The mean nearest-neighbour distance and density shown here for 10 crystals that contain tin were obtained by calculation, with SevenNet-l3i5 as the method and SevenNet 0.13.0 as the program. The mean atomic mass in the table is taken from the formula rather than from the calculations.

<table>
<tr><th>crystal</th><th>mean nearest-neighbour distance (Å)</th><th>density (g/cm³)</th><th>mean atomic mass (u)</th></tr>
<tr><td>Si4Ge5Sn (Cm)</td><td>2.443</td><td>4.26</td><td>59.4</td></tr>
<tr><td>SiSn3 (R3m)</td><td>2.686</td><td>5.02</td><td>96.1</td></tr>
<tr><td>Ga2CdSnO6 (P-6m2)</td><td>2.043</td><td>5.87</td><td>46.7</td></tr>
<tr><td>GeSnO4 (P2_1/c)</td><td>1.938</td><td>6.91</td><td>42.6</td></tr>
<tr><td>SnPbO3 (I4/m)</td><td>2.062</td><td>6.92</td><td>74.8</td></tr>
<tr><td>InSn (C2/m)</td><td>3.323</td><td>7.03</td><td>116.8</td></tr>
<tr><td>HfSnO4 (C2/m)</td><td>2.064</td><td>7.04</td><td>60.2</td></tr>
<tr><td>FeNiSn2 (P6/mmm)</td><td>2.657</td><td>8.13</td><td>88.0</td></tr>
<tr><td>Mn3Ni3Sn2 (Amm2)</td><td>2.506</td><td>8.76</td><td>72.3</td></tr>
<tr><td>Ta3Sn (Pm-3n)</td><td>2.742</td><td>14.54</td><td>165.4</td></tr>
</table>

- Of all the crystals listed, InSn has the largest mean nearest-neighbour distance (3.323 Å) and GeSnO4 the smallest (1.938 Å).
- On the whole, crystals with a higher mean atomic mass also have a larger mean nearest-neighbour distance, though the pattern is not without exceptions.
- One exception is SnPbO3 compared with Si4Ge5Sn. Although the mean atomic mass of SnPbO3 is higher, at 74.8 u against 59.4 u, its mean nearest-neighbour distance of 2.062 Å is smaller than the 2.443 Å of Si4Ge5Sn.